The following table collects the calculated maximum gap near the Fermi level, distance to the site's neighbours and change in volume per atom of 8 point defects in crystals that contain oxygen. The calculations were carried out in the unnamed plane-wave code at the PBEsol level.

| crystal | crystal structure | defect | max. gap near the Fermi level (eV) | mean distance to neighbours (Å) | change in volume (%) |
|---|---|---|---|---|---|
| ZrO2 | Pca2_1 | 6.25% Nb | 3.19 | 2.113 | -0.42 |
| Cu2O | Pn-3m | 12.5% N | 0.56 | 1.790 | -0.42 |
| KNbO3 | P4mm | Ba-doped, cell of 40 atoms | 1.66 | 2.805 | -0.34 |
| Ta2O5 | Pmmn | 25% Sb | 1.33 | 1.984 | -0.10 |
| GeO2 | P3_121 | N-doped, cell of 27 atoms | 1.76 | 1.839 | 0.18 |
| SiO2 | P3_221 | 5.56% N | 4.10 | 1.707 | 0.67 |
| Nb2O5 | C2/c | F-doped, cell of 28 atoms | 2.51 | 2.230 | 1.10 |
| CsAuO | I4/mmm | 25% F | 0.69 | 2.685 | 3.17 |

No systematic dependence of the distance to the site's neighbours on the change in volume per atom can be discerned among the crystals listed.